### The mean nearest-neighbour distance, density and density of states near the Fermi level of crystals of space group Pmmn

GPAW 26.7.0 was used to compute the mean nearest-neighbour distance, density and density of states near the Fermi level of 10 crystals of space group Pmmn with PBEsol. The table collects the results.

```
crystal  mean nearest-neighbour distance (Å)  density (g/cm³)  DOS within 0.2 eV of the Fermi level (states/eV per atom)
HfNbN2                                 2.210            11.41                                                       0.30
ZrHfN2                                 2.255            10.66                                                       0.26
TiAl2                                  2.792             3.46                                                       0.72
GaInSb2                                2.728             6.00                                                       0.41
Cu2SnBi                                2.630             9.20                                                       0.39
CuAu                                   2.617            14.87                                                       0.27
Cu2AgSn                                2.702             9.57                                                       0.26
NiSi                                   2.341             6.34                                                       0.27
InCd                                   3.115             8.22                                                       0.43
ZrTiGe2                                2.645             6.87                                                       0.40
```

Sort the crystals by mean nearest-neighbour distance, and the density of states near the Fermi level mostly climbs along with it. The tendency does not hold for Cu2AgSn and HfNbN2. With 2.702 Å against 2.210 Å, Cu2AgSn has the larger mean nearest-neighbour distance, but with 0.26 states/eV per atom against 0.30 states/eV per atom, its density of states near the Fermi level is lower.